## Crystals of space group Fm-3m that contain oxygen: density and maximum atomic spin moment

Below, 14 crystals of space group Fm-3m that contain oxygen with their density and maximum atomic spin moment, each value calculated at the PBE level in CP2K 2026.2.

```
crystal    density (g/cm³)  max. spin moment of an atom (μB)
Ba2IrBiO6            8.009                               1.2
Ba2CaOsO6            6.586                               1.3
Ba2ZnOsO6            7.522                               1.3
Ba2CdOsO6            7.425                               1.3
Ba2TiRuO6            6.510                               1.4
Ba2CaIrO6            6.587                               1.5
HfRuPb2O6            9.815                               1.5
Ba2SrIrO6            6.617                               1.5
Ba2NiMoO6            6.428                               1.6
Sr2NiWO6             6.784                               1.7
Ba2NiWO6             7.493                               1.7
Ba2RuSnO6            6.759                               1.8
BaSrMn2O6            5.927                               2.9
TaFePb2O6            9.475                               4.2
```

Sorted by maximum atomic spin moment, the density values are scattered without a clear pattern.